Calculated volumes per atom of crystals that contain indium

For 11 crystals that contain indium, the volumes per atom were calculated with r2SCAN+D3(BJ)-ATM+SOC, using the unnamed plane-wave code, and are listed below. Unlike the other columns, the mean atomic mass comes directly from the formula.

| crystal | structure | mean atomic mass (u) | volume per atom (Å³) |
|---|---|---|---|
| InB5N6 | P3m1 | 21.08 | 10.7 |
| InIrO4 | I4_1md | 61.84 | 11.7 |
| InP | zinc blende | 72.90 | 25.5 |
| InS | R-3m | 73.44 | 26.6 |
| InS | rock salt | 73.44 | 22.1 |
| In4SbAsP2 | R3m | 89.74 | 28.3 |
| InAs | zinc blende | 94.87 | 28.1 |
| InSe | rock salt | 96.90 | 24.8 |
| InSe | P6_3/mmc | 96.90 | 29.8 |
| InSb | zinc blende | 118.29 | 34.8 |
| InTe | rock salt | 121.21 | 29.8 |

Of all entries, InSb has the largest volume per atom (34.8 Å³) and InB5N6 the smallest volume per atom (10.7 Å³). In most cases, a larger volume per atom goes with a higher mean atomic mass. The tendency does not hold for In4SbAsP2 compared with InSe (rock salt). Although the volume per atom of In4SbAsP2 is larger, at 28.3 Å³ against 24.8 Å³, its mean atomic mass of 89.74 u is lower than the 96.90 u of InSe (rock salt). In the series InP 25.5 Å³, InAs 28.1 Å³, InSb 34.8 Å³, one element moves down a group of the periodic table, and the volume per atom rises at every step.